Covered here: 8 fluorine interstitials, each with its maximum gap near the Fermi level and defect formation energy as calculated by PBE in the unnamed code.

```
crystal   crystal structure                                                                   defect  max. gap near the Fermi level (eV)  defect formation energy (eV)
C                   diamond                                         F interstitial, cell of 55 atoms                               3.137                          12.4
SiC                  P6_3mc                                         F interstitial, cell of 33 atoms                               2.123                           2.2
ZnF2               P4_2/mnm                                         F interstitial, cell of 25 atoms                               2.845                           1.3
Al2O3                  C2/m                                         F interstitial, cell of 31 atoms                               4.443                           1.1
TiCoSb         half-Heusler                                         F interstitial, cell of 25 atoms                               0.223                           0.7
HfO2                 P2_1/c                                         F interstitial, cell of 25 atoms                               3.613                           0.4
AgHF2                  R-3m                                         F interstitial, cell of 53 atoms                               1.778                          -1.0
RbNaH2O2                 Pm  F interstitial, +1% biaxial strain in the (001) plane, cell of 37 atoms                               2.946                          -2.0
```

The F interstitial in Al2O3 has the largest maximum gap near the Fermi level in the table, at 4.443 eV, and the F interstitial in TiCoSb the smallest, at 0.223 eV. Sorted by maximum gap near the Fermi level, the crystals fall in no recognizable order of defect formation energy. Of the entries, 3 contain oxygen. Their mean maximum gap near the Fermi level is 3.667 eV, against 2.021 eV for the remainder.

Neutral defects only, with energies for atoms exchanged with the pure elements.